**Results for films that contain nitrogen: surface energy and mean nearest-neighbour distance**

The table below gives the surface energy and mean nearest-neighbour distance of 15 films that contain nitrogen. All values were calculated with SevenNet-l3i5 in SevenNet 0.13.0.

| crystal | crystal structure | film | surface energy (J/m²) | mean nearest-neighbour distance (Å) |
|---|---|---|---|---|
| LiNO2(100) | Imm2 | 9.9 Å | 0.0 | 1.4634 |
| In2PN(11-20) | R3m | 5.7 Å | 0.6 | 2.2203 |
| SrVN2(010) | P2_1/c | 3.7 Å | 0.7 | 1.9581 |
| YScN2(110) | P4/mmm | 4.7 Å | 0.8 | 2.2151 |
| YN(001) | rock salt | 12.3 Å | 0.9 | 2.3918 |
| ZnSiN2(11-20) | R3m | 6.1 Å | 1.1 | 1.7620 |
| Hf2SN2(11-20) | P6_3/mmc | 7.1 Å | 1.2 | 2.1674 |
| AlIn2N3(100) | Cmc2_1 | 5.1 Å | 1.3 | 1.9758 |
| Sc3GaIn2N6(100) | C2/m | 9.7 Å | 1.5 | 2.1069 |
| SiGeSnN4(010) | P2_1/m | 6.2 Å | 1.6 | 1.7773 |
| Hf3N2(11-20) | R-3m | 6.4 Å | 1.6 | 2.1281 |
| WN(11-20) | WC type | 5.7 Å | 1.6 | 2.0908 |
| Ti4Al2CN(10-10) | P-3m1 | 7.8 Å | 2.0 | 2.2349 |
| Zr2TiN3(10-10) | P-3m1 | 8.2 Å | 2.2 | 2.1146 |
| Ge2SiN4(010) | P2_1/m | 4.6 Å | 2.2 | 1.7454 |

Sorting the crystals by surface energy does not bring the mean nearest-neighbour distance into any recognisable order.